# Data set: work function and surface energy of films that contain tantalum

This data set lists the work function and surface energy of 18 films that contain tantalum. All values were calculated with PBEsol in GPAW.

```
crystal,crystal structure,film,work function (eV),surface energy (J/m²)
TaP4(001),C2/c,5.5 Å,4.914,0.9
ScTaGa2As2(110),F222,6.6 Å,4.240,1.3
TaNb4N5(001),I4/m,6.5 Å,3.287,1.7
TaGe2(0001),P6_222,6.7 Å,4.394,2.1
HfTa2Ge6(001),C222,6.8 Å,4.389,2.1
TaCu(11-20),R-3m,6.9 Å,3.769,2.2
TaNbC2(10-10),P-3m1,13.5 Å,4.664,2.3
TaWSi4(010),Cmmm,8.0 Å,4.313,2.4
TaW3Si8(001),C2/m,4.0 Å,4.458,2.5
TiTaRu2(110),P4/mmm,8.7 Å,4.657,2.5
TaSi2(0001),P6_422,6.6 Å,4.261,2.6
Ta2V(110),I4/mmm,6.7 Å,4.811,2.6
TaP2(100),C2/m,15.4 Å,3.859,2.7
TiTaSi4(001),P2/c,8.3 Å,4.294,2.7
Ta3Ga2(100),P4/mbm,10.2 Å,4.459,2.9
TiTa2VC4(010),C2/m,7.7 Å,3.990,3.7
Ta2VC3(001),Immm,18.5 Å,4.142,3.8
HfTa4C5(100),C2/m,18.2 Å,4.454,3.9
```

The work function of a crystal here gives little indication of its surface energy. ScTaGa2As2(110) and TiTaSi4(001) have nearly the same work function (4.240 eV and 4.294 eV) but clearly different values of surface energy (1.3 J/m² and 2.7 J/m²).